Density and volume per atom for crystals that contain tin

For 9 crystals that contain tin, UPET calculations at the PET-OMAD-S level give the density and volume per atom shown below. Mean atomic masses are fixed by the formulas and need no calculation.

| crystal | structure | mean atomic mass (u) | density (g/cm³) | volume per atom (Å³) |
|---|---|---|---|---|
| RhSn | P2_13 | 110.81 | 10.94 | 16.817 |
| Nb3Sn | P6_3/mmc | 99.36 | 8.95 | 18.430 |
| In3Ag3Sn2 | Pmm2 | 113.19 | 8.43 | 22.300 |
| LiAg2Sn | Heusler | 85.35 | 8.09 | 17.517 |
| CdCu2SnSe4 | I-42m | 84.26 | 5.83 | 23.985 |
| SiSn | P2/c | 73.40 | 5.80 | 21.026 |
| Al2Ga2SnO8 | C2/m | 33.85 | 5.11 | 11.007 |
| Be3Sn | P-6m2 | 36.44 | 4.32 | 13.998 |
| Na2MgSnSe3S | Cm | 57.25 | 3.32 | 28.630 |

The density is highest for RhSn, at 10.94 g/cm³, and lowest for Na2MgSnSe3S, at 3.32 g/cm³. By and large, the crystals with the higher density are also those with the higher mean atomic mass. Against this tendency, the density of Al2Ga2SnO8 exceeds that of Na2MgSnSe3S (5.11 g/cm³ against 3.32 g/cm³), while its mean atomic mass is lower: 33.85 u against 57.25 u. Na2MgSnSe3S is less dense than Al2Ga2SnO8 despite heavier atoms, because its atoms take up more room: 28.630 Å³ per atom against 11.007 Å³. Density is the mean atomic mass divided by the volume per atom, so the extra room outweighs the extra mass.